## Table of crystals that contain silicon: band gaps

Calculated band gaps are given for 9 crystals that contain silicon. The calculations were done with optB88-vdW in VASP 6.6.1. The crystal structures were relaxed beforehand with PBE. This is a different method. The mean atomic mass is not a result of the calculations. It follows from the formula.

<table>
<tr><th>crystal</th><th>mean atomic mass (u)</th><th>band gap (eV)</th></tr>
<tr><td>HfTiSi2 (Pmc2_1)</td><td>70.6</td><td>0.0</td></tr>
<tr><td>Ni2SiGe (P2_1/m)</td><td>54.5</td><td>0.0</td></tr>
<tr><td>Hf3Si3N8 (P-6)</td><td>52.3</td><td>2.2</td></tr>
<tr><td>Si4GeSn2C5 (P3m1)</td><td>40.2</td><td>0.0</td></tr>
<tr><td>ZrHfSi2O8 (I-4m2)</td><td>37.8</td><td>4.7</td></tr>
<tr><td>Si2GeC (Pmn2_1)</td><td>35.2</td><td>0.0</td></tr>
<tr><td>Si3Ge3N8 (Pm)</td><td>29.6</td><td>3.0</td></tr>
<tr><td>SiGeO4 (I4_1md)</td><td>27.5</td><td>2.8</td></tr>
<tr><td>SiO2 (P2_12_12_1)</td><td>20.0</td><td>5.4</td></tr>
</table>

A mean band gap of 4.3 eV is obtained for the 3 crystals that contain oxygen. The remaining crystals give 0.9 eV. A tendency is seen between band gap and mean atomic mass. Where the band gap is larger, the mean atomic mass is mostly lower. Hf3Si3N8 is an exception. Its band gap is larger than that of Si2GeC (2.2 eV against 0.0 eV). Yet its mean atomic mass, 52.3 u, is higher than that of Si2GeC, 35.2 u.